**Calculated shear modulus, static permittivity, formation energy and Debye temperature of crystals of three elements**

Runs with PBEsol in the unnamed code give the shear modulus, static permittivity, formation energy and Debye temperature of 9 crystals of three elements shown below.

| crystal | structure | shear modulus (GPa) | static relative permittivity | formation energy (eV/atom) | elastic Debye temperature (K) |
|---|---|---|---|---|---|
| ScBr2Cl | Pm | 6.6 | 7 | −1.9312 | 150.6 |
| Ba2Cl3F | Pmc2_1 | 10.7 | 12 | −2.9481 | 179.0 |
| In2SeS | Pmn2_1 | 19.5 | 21 | −0.5005 | 209.1 |
| Mg6SeS5 | P-62m | 43.7 | 14 | −1.4280 | 484.4 |
| NbBiO4 | P2/c | 55.5 | 51 | −2.1779 | 378.9 |
| LaTaO4 | Cmc2_1 | 70.0 | 46 | −3.2927 | 415.2 |
| Al5AsN4 | I-4 | 86.3 | 11 | −1.0579 | 703.5 |
| Al4GaN5 | R-3m | 206.6 | 22 | −1.1142 | 1050.5 |
| B2PN | Cm | 218.8 | 9 | −0.4936 | 1314.7 |

At the top in shear modulus stands B2PN with 218.8 GPa, at the bottom ScBr2Cl with 6.6 GPa. Across the table, Debye temperatures and shear moduli mostly rise together. Compare Mg6SeS5 with NbBiO4: the Debye temperature of Mg6SeS5 is higher at 484.4 K (against 378.9 K), but its shear modulus of 43.7 GPa is lower than the 55.5 GPa of NbBiO4.